Crystals that contain titanium: volume per atom and density

The following table collects calculated volume per atom and density for 14 crystals that contain titanium. We obtain them with PBEsol in CP2K. The mean atomic mass in the table follows from the formula rather than from the calculations.

```
crystal             mean atomic mass (u)  volume per atom (Å³)  density (g/cm³)
Ti2TaRu3 (Cmmm)                       97                 14.60           10.991
TiTaCo9Mo (P4mm)                      71                 11.18           10.585
TiTaNbCo9 (P4mm)                      71                 11.33           10.407
TiPtSiGe (Pm)                         86                 15.75            9.059
TiNiPt2Si4 (Pm)                       76                 14.46            8.741
ZrHfTiO6 (Imm2)                       46                 10.24            7.455
Zr3Ti (Cu3Au type)                    80                 21.03            6.347
BaTiCuO4 (I4mm)                       45                 12.66            5.858
TiCdCu2Te4 (I-42m)                   100                 28.74            5.762
Ti3SiB2 (P6_3/mmc)                    32                 12.86            4.160
CaTiO3 (P4mm)                         27                 11.66            3.871
TiSiC2 (P3m1)                         25                 11.55            3.594
TiSi4C5 (R3m)                         22                 10.89            3.360
Ti3SnS8 (P-4)                         43                 24.68            2.909
```

The mean atomic mass and the density tend to rise together: a higher mean atomic mass usually comes with a higher density. The tendency does not hold for TiCdCu2Te4 and TiTaCo9Mo. Although TiCdCu2Te4 has a higher mean atomic mass (100 u against 71 u), its density is lower than that of TiTaCo9Mo (5.762 g/cm³ against 10.585 g/cm³). Each atom in TiCdCu2Te4 occupies 28.74 Å³, compared with 11.18 Å³ in TiTaCo9Mo. This larger volume per atom outweighs the heavier atoms of TiCdCu2Te4 and makes it the less dense crystal.

Some of these crystals exist only on paper, and calculations like these cannot show whether all of them can be made.